Crystals of space group Fd-3m and their volume per atom and minimum direct gap

The volume per atom and minimum direct gap shown here for 13 crystals of space group Fd-3m were obtained by calculation, with PBEsol as the method and SIESTA as the program. The mean atomic mass in the table is taken from the formula rather than from the calculations.

```
crystal   volume per atom (Å³)  minimum direct gap (eV)  mean atomic mass (u)
CO2                       10.7                      4.4                  14.7
Si3N4                      8.4                      3.2                  20.0
KAlO2                     16.2                      2.9                  24.5
GeO2                      21.5                      2.1                  34.9
RbAlO2                    16.5                      3.3                  36.1
LiReO4                    13.8                      4.1                  42.9
CsAlO2                    16.9                      4.3                  48.0
ZrS2                      22.6                      0.2                  51.8
SnS2                      23.5                      1.1                  60.9
Ta2Cd2O7                  12.7                      2.4                  63.5
AlTlO2                    16.2                      2.4                  65.8
HfS2                      22.0                      0.3                  80.9
PtS2                      20.3                      1.3                  86.4
```

The largest volume per atom in the table belongs to SnS2, at 23.5 Å³, and the smallest to Si3N4, at 8.4 Å³. The volume per atom and the minimum direct gap tend to run against each other. Where the volume per atom is larger, the minimum direct gap is mostly smaller. One exception is CsAlO2 compared with Ta2Cd2O7. Although the volume per atom of CsAlO2 is larger, at 16.9 Å³ against 12.7 Å³, its minimum direct gap of 4.3 eV is larger than the 2.4 eV of Ta2Cd2O7. Consider the series KAlO2 16.2 Å³, RbAlO2 16.5 Å³, CsAlO2 16.9 Å³. Only one element changes, moving down its group, and each step brings a larger value of the volume per atom.